The table lists the volume per atom, band gap, density and Debye temperature of 10 crystals of space group P1 that contain selenium. We calculate all values with PBEsol in the unnamed plane-wave code.

```
crystal,volume per atom (Å³),band gap (eV),density (g/cm³),elastic Debye temperature (K)
MgZnCd2Te3Se,30.6,1.046,5.3,184.8
MgZnCd2Te2Se2,29.0,1.037,5.2,192.9
In2Se2S,27.4,1.092,5.1,174.3
MgGa2Te3Se,29.8,1.489,5.0,192.2
MgGa2TeSe3,26.6,1.622,4.7,215.8
Li2ZnGeTe2Se2,25.9,1.294,4.5,193.7
ScAlCu2SeS3,19.7,1.512,3.9,273.8
GeSn3Se2S6,27.5,1.612,3.9,157.5
Li2H6SeSO10,9.9,4.082,2.5,297.5
Na2H6SeSO10,11.2,4.037,2.4,333.2
```

The volume per atom and the Debye temperature mostly move in opposite directions: a larger volume per atom usually comes with a lower Debye temperature. The trend breaks for MgZnCd2Te3Se and GeSn3Se2S6. Although the volume per atom of MgZnCd2Te3Se is larger (30.6 Å³, compared with 27.5 Å³ for GeSn3Se2S6), the Debye temperature of MgZnCd2Te3Se is higher (184.8 K, compared with 157.5 K). Of all the crystals here, Na2H6SeSO10 shows the highest Debye temperature, at 333.2 K, while GeSn3Se2S6 shows the lowest Debye temperature, at 157.5 K. With PBEsol, calculated band gaps usually fall below the measured ones. The calculations leave open whether each crystal can be made. Some of them are known only on paper.